### Table of calculated volume per atom and density: crystals that contain lanthanum

This table gives calculated values, not measured ones: the volume per atom and density of 10 crystals that contain lanthanum, obtained with SevenNet-0 in SevenNet.

| crystal | volume per atom (Å³) | density (g/cm³) |
|---|---|---|
| LaTiO3 (P-3m1) | 13.2 | 5.9 |
| LaScSi (I4/mmm) | 25.5 | 4.6 |
| LaYNb2O8 (C2) | 13.6 | 5.5 |
| LaScAg2O4 (P2/m) | 16.9 | 5.7 |
| LaGaHg (P-6m2) | 25.6 | 8.8 |
| K3LaBr6 (Fm-3m) | 44.3 | 2.8 |
| LaFeO3 (R-3c) | 12.5 | 6.4 |
| LaCeCd3Pb3 (P-4m2) | 28.1 | 9.1 |
| LaCl3 (Fm-3m) | 22.4 | 4.5 |
| LaH3 (Fm-3m) | 10.8 | 5.5 |

Across these crystals, knowing the density tells little about the volume per atom. To obtain the density in g/cm³, the report divides the mean atomic mass in u by the volume per atom in Å³ and multiplies the result by 1.6605. K3LaBr6 marks the lower end of the density values with 2.8 g/cm³, and LaCeCd3Pb3 the upper end with 9.1 g/cm³.